**A comparison of minimum direct gap, mean nearest-neighbour distance, lattice parameter c and formation energy across crystals of space group I-42d**

The table below lists the minimum direct gap, mean nearest-neighbour distance, lattice parameter c and formation energy of 9 crystals of space group I-42d, all calculated with TM in VASP 6.6.1.

\begin{tabular}{lrrrr}
\hline
crystal & minimum direct gap (eV) & mean nearest-neighbour distance (Å) & c (Å) & formation energy (eV/atom) \\
\hline
ZnGeP2 & 1.3 & 2.33 & 10.66 & -0.15 \\
GaAgTe2 & 0.6 & 2.66 & 11.97 & -0.18 \\
MgSiAs2 & 1.1 & 2.41 & 10.53 & -0.30 \\
SrSiAs2 & 0.8 & 2.54 & 7.75 & -0.66 \\
LiInS2 & 2.4 & 2.42 & 11.17 & -1.01 \\
GeS2 & 2.9 & 2.23 & 8.99 & -0.43 \\
ZnGeAs2 & 0.6 & 2.43 & 11.14 & -0.10 \\
InAgS2 & 0.5 & 2.49 & 11.19 & -0.40 \\
ZnGeSb2 & 0.2 & 2.62 & 12.08 & 0.07 \\
\hline
\end{tabular}

Of all entries, GeS2 shows the largest minimum direct gap and ZnGeSb2 the smallest. A larger mean nearest-neighbour distance generally goes along with a smaller minimum direct gap in this set. Not every pair follows this pattern. Although GaAgTe2 has a larger mean nearest-neighbour distance than InAgS2, 2.66 Å versus 2.49 Å, its minimum direct gap of 0.6 eV is larger than that of InAgS2, which is 0.5 eV.